Calculations with PBEsol+U in VASP gave net spin moments per atom for 16 crystals that contain fluorine. The table collects the results. Relaxation of the structures was done separately, with PBEsol. The mean atomic mass is not a calculated result. It follows from the formula.

\begin{tabular}{lrr}
\hline
crystal & net moment per atom (μB) & mean atomic mass (u) \\
\hline
NiF2 (rutile) & 0.000 & 32.23 \\
CuRhF8 (Imm2) & 0.200 & 31.84 \\
K2NiF4 (I4/mmm) & 0.286 & 30.41 \\
CoCuF8 (C2) & 0.400 & 27.45 \\
CdCoF4 (Cmmm) & 0.500 & 41.22 \\
MnNiF4 (Cmmm) & 0.500 & 31.60 \\
AlFeF5 (Immm) & 0.571 & 25.40 \\
LiVF3 (R3c) & 0.600 & 22.98 \\
CrNF (Cmmm) & 0.667 & 28.33 \\
KFeF3 (I4/mcm) & 0.800 & 30.39 \\
KFeF3 (cubic perovskite) & 0.800 & 30.39 \\
MnCrN2F2 (Cmm2) & 0.833 & 28.82 \\
MnCrN2F2 (Cmmm) & 0.833 & 28.82 \\
CoF2 (rutile) & 1.000 & 32.31 \\
CrF2 (P2\_1/c) & 1.333 & 30.00 \\
FeF2 (rutile) & 1.333 & 31.28 \\
\hline
\end{tabular}

The mean net spin moment per atom is 0.262 μB for crystals that contain nickel. There are 3 of them. The remaining crystals average 0.759 μB. Sorting the table by the net spin moment per atom does not bring the mean atomic masses into any clear order.